Calculations with PBE in VASP 6.6.1 were carried out for 8 crystals of space group P-6m2 that contain carbon. The table gives the resulting density and volume per atom. Unlike the other columns, the mean atomic mass is derived from the formula alone and was not calculated.

```
crystal  density (g/cm³)  volume per atom (Å³)  mean atomic mass (u)
C3N4                1.97                 11.08                 13.15
Be2CN               2.34                  7.82                 11.01
MgSc2C2             3.30                 13.91                 27.65
Ti4RuC              5.70                 14.78                 50.76
SnC2                5.88                 13.44                 47.58
Zn3C                6.34                 13.62                 52.04
WC4                 7.54                 10.22                 46.38
Ta5C               15.39                 16.49                152.79
```

- A higher mean atomic mass mostly goes together with a higher density in this table.
- One departure from the trend concerns Ti4RuC and WC4. With a mean atomic mass of 50.76 u, Ti4RuC lies above WC4 at 46.38 u, but its density, 5.70 g/cm³, is lower than that of WC4, 7.54 g/cm³.
- The atoms of Ti4RuC occupy more room than those of WC4 (14.78 Å³ against 10.22 Å³ per atom). This accounts for the lower density of Ti4RuC, even though its atoms are heavier.